# Calculation of mean nearest-neighbour distance, density and formation energy for crystals of space group P6_422

In the table, calculated values of the mean nearest-neighbour distance, density and formation energy are given for 12 crystals of space group P6_422. The calculations were performed with GPAW at the PBE level.

```
crystal  mean nearest-neighbour distance (Å)  density (g/cm³)  formation energy (eV/atom)
WPb2                                  2.9889            14.66                      1.0620
WSn2                                  2.9195            11.76                      0.5117
VSn2                                  2.8927             8.01                      0.1435
ZnTe                                  2.7100             6.05                     -0.3150
VGe2                                  2.6122             7.32                     -0.1802
VGa2                                  2.5993             6.86                     -0.0316
NbSi2                                 2.5892             5.60                     -0.5626
TaSi2                                 2.5860             8.93                     -0.4746
WSi2                                  2.5807             9.73                     -0.2643
VSi2                                  2.4950             4.61                     -0.4751
CrSi2                                 2.4757             5.01                     -0.3444
WC2                                   2.1622            12.88                      1.1968
```

Crystals with a higher density tend to have a higher formation energy as well. TaSi2 goes against this: its density is higher than that of VGa2 (8.93 g/cm³ against 6.86 g/cm³), yet its formation energy is lower (-0.4746 eV/atom against -0.0316 eV/atom). For WSi2 relative to VSn2, too, the tendency is not observed. With 9.73 g/cm³ against 8.01 g/cm³, the density of WSi2 is higher, whereas its formation energy of -0.2643 eV/atom is lower than the value of 0.1435 eV/atom found for VSn2. Slightly too large volumes, and hence slightly too low densities, are usually obtained with PBE.